In this example, UPET and PET-OMAD-S+D3(BJ) were used to calculate the mean nearest-neighbour distance and density for 8 crystals of space group R3m, and the results are collected in the table below. Unlike the other columns, the mean atomic mass comes from the formula alone, not from the calculations.

| crystal | mean nearest-neighbour distance (Å) | density (g/cm³) | mean atomic mass (u) |
|---|---|---|---|
| BiSb3Te6 | 3.013 | 7.399 | 134 |
| Sb2Te2Se | 2.920 | 6.890 | 116 |
| BiSb3Se6 | 2.818 | 6.892 | 105 |
| BiSb3S6 | 2.692 | 5.598 | 77 |
| Zn2Hg3Te4Se | 2.645 | 7.410 | 132 |
| ZnHgSeS | 2.379 | 6.799 | 94 |
| AlGa3P4 | 2.335 | 3.803 | 45 |
| Sc2AlIn2N5 | 2.189 | 6.354 | 42 |

One trend stands out: when the density is higher, the mean atomic mass is in most cases higher too. Not every pair follows it. Compare BiSb3Se6 and Sb2Te2Se: the density of BiSb3Se6 is 6.892 g/cm³, that of Sb2Te2Se is 6.890 g/cm³, but for the mean atomic mass we find 105 u for BiSb3Se6 and 116 u for Sb2Te2Se, so the mean atomic mass of BiSb3Se6 is lower. Here is another way to group the data. Taking only the 3 crystals that contain tellurium, the mean density is 7.233 g/cm³. All the others give 5.889 g/cm³. Consider the series BiSb3S6 5.598 g/cm³, BiSb3Se6 6.892 g/cm³, BiSb3Te6 7.399 g/cm³. From one crystal to the next, a single element is replaced by the one below it in the same group, and each time the density increases.